# Distance to the site's neighbours and change in volume per atom of tin-doped crystals

The table lists the distance to the site's neighbours and change in volume per atom of 14 tin-doped crystals, calculated with PBEsol in the unnamed plane-wave code.

<table>
<tr><th>crystal</th><th>crystal structure</th><th>defect</th><th>mean distance to neighbours (Å)</th><th>change in volume (%)</th></tr>
<tr><td>LaTiO3</td><td>Pnma</td><td>Sn-doped, cell of 40 atoms</td><td>2.05</td><td>1.99</td></tr>
<tr><td>MgB4</td><td>Pnma</td><td>Sn-doped, cell of 40 atoms</td><td>2.28</td><td>6.30</td></tr>
<tr><td>SrCuP</td><td>P6_3/mmc</td><td>Sn-doped, cell of 24 atoms</td><td>2.53</td><td>3.75</td></tr>
<tr><td>CdGeAs2</td><td>I-42d</td><td>Sn-doped, cell of 32 atoms</td><td>2.60</td><td>1.44</td></tr>
<tr><td>GaInAs2</td><td>P3m1</td><td>Sn-doped, cell of 32 atoms</td><td>2.63</td><td>0.58</td></tr>
<tr><td>AlPd</td><td>P2_13</td><td>Sn-doped, cell of 32 atoms</td><td>2.68</td><td>1.64</td></tr>
<tr><td>As</td><td>R-3m</td><td>Sn-doped, cell of 32 atoms</td><td>2.69</td><td>0.56</td></tr>
<tr><td>In7As4P3</td><td>R3</td><td>Sn-doped, cell of 28 atoms</td><td>2.73</td><td>1.33</td></tr>
<tr><td>In2GeTe</td><td>I-42d</td><td>Sn-doped, cell of 32 atoms</td><td>2.76</td><td>1.36</td></tr>
<tr><td>HgGeSb2</td><td>R3m</td><td>Sn-doped, cell of 28 atoms</td><td>2.76</td><td>-0.42</td></tr>
<tr><td>AgPt3</td><td>Cu3Au type</td><td>Sn-doped, cell of 32 atoms</td><td>2.80</td><td>0.62</td></tr>
<tr><td>InPd3</td><td>I4/mmm</td><td>Sn-doped, cell of 32 atoms</td><td>2.81</td><td>0.01</td></tr>
<tr><td>Ag</td><td>P6_3/mmc</td><td>Sn-doped, cell of 36 atoms</td><td>2.90</td><td>0.75</td></tr>
<tr><td>Bi2Sb4Te7Se2</td><td>P1</td><td>Sn-doped, cell of 30 atoms</td><td>3.05</td><td>-1.76</td></tr>
</table>

Sn-doped Bi2Sb4Te7Se2 has the largest distance to the site's neighbours in the set, 3.05 Å, while Sn-doped LaTiO3 has the smallest distance to the site's neighbours, 2.05 Å. The change in volume per atom tends to fall as the distance to the site's neighbours rises across the table. Sn-doped In2GeTe and Sn-doped GaInAs2 are one exception to this tendency: Sn-doped In2GeTe has the larger distance to the site's neighbours (2.76 Å against 2.63 Å), yet its change in volume per atom is larger (1.36 % against 0.58 %).